**Table of electron affinity, minimum direct gap and ionisation energy for films with (010) faces that contain phosphorus**

The table lists the electron affinity, minimum direct gap and ionisation energy of 9 films with (010) faces that contain phosphorus, calculated with HSE06@PBE in GPAW 26.7.0. Structures: relaxed in advance with PBE, not with the method used for these values.

```
crystal	crystal structure	film	electron affinity (eV)	minimum direct gap (eV)	ionisation energy (eV)
AlGa5P6(010)	Cm	17.5 Å	4.019	2.213	5.815
Al2GaInP4(010)	Cm	7.9 Å	3.853	2.395	6.000
Al3As2P(010)	Imm2	18.0 Å	4.169	2.216	5.836
GaAlP2(010)	Pmc2_1	6.7 Å	3.689	2.620	6.051
AlGaInP3(010)	Imm2	6.0 Å	4.652	1.509	5.775
Al5GaAs4P2(010)	Cm	6.0 Å	4.740	1.007	5.715
AlGa2As2P(010)	Imm2	4.0 Å	3.256	2.526	5.760
Ga3In2P5(010)	Cm	4.0 Å	3.376	2.689	5.949
AlGa2SbPN(010)	–	7 Å, Sb at the surface	3.388	2.169	5.556
```

Of all entries, GaAlP2(010) has the highest ionisation energy (6.051 eV). The lowest belongs to AlGa2SbPN(010) (5.556 eV). Crystals with a larger minimum direct gap mostly have a higher ionisation energy as well. Compare AlGa2As2P(010) and AlGa5P6(010). The minimum direct gap is 2.526 eV for AlGa2As2P(010) and 2.213 eV for AlGa5P6(010), and the ionisation energy is 5.760 eV for AlGa2As2P(010) and 5.815 eV for AlGa5P6(010). The crystal with the larger minimum direct gap thus has the lower ionisation energy, against the tendency.